## Calculated ionisation energy and minimum direct gap for films that contain aluminium

This page collects the ionisation energy and minimum direct gap of 8 films that contain aluminium, as calculated with PBEsol in VASP 6.6.1.

| crystal | crystal structure | film | ionisation energy (eV) | minimum direct gap (eV) |
|---|---|---|---|---|
| AlIn4As2P3(010) | Cm | 6.2 Å | 5.2 | 0.7 |
| CaAlAs(11-20) | P3m1 | 4.0 Å | 3.8 | 0.8 |
| BaAlAgH6(110) | F-43m | 10.8 Å | 4.4 | 0.7 |
| LiAlO2(001) | P4_12_12 | 6.3 Å | 6.4 | 3.8 |
| InAlN2(11-20) | R3m | 9.9 Å | 5.3 | 1.0 |
| Al2Ge2O7(001) | C2/c | 13.7 Å | 7.9 | 3.4 |
| Sc5Al5In10Sb4N16(010) | – | 8 Å, Sb at the surface | 5.3 | 0.9 |
| Al3Ga2As5(11-20) | R3m | 6.0 Å | 5.2 | 0.4 |

- The ionisation energy ranges from 3.8 eV for CaAlAs(11-20) up to 7.9 eV for Al2Ge2O7(001).
- A higher ionisation energy tends to go with a larger minimum direct gap, although not in every case.
- This does not hold for Al3Ga2As5(11-20) and CaAlAs(11-20). The ionisation energy of Al3Ga2As5(11-20) is higher (5.2 eV against 3.8 eV), but its minimum direct gap of 0.4 eV is smaller than the 0.8 eV of CaAlAs(11-20).
- Taking only the 3 crystals that contain arsenic, the mean ionisation energy is 4.7 eV. For the others it is 5.9 eV.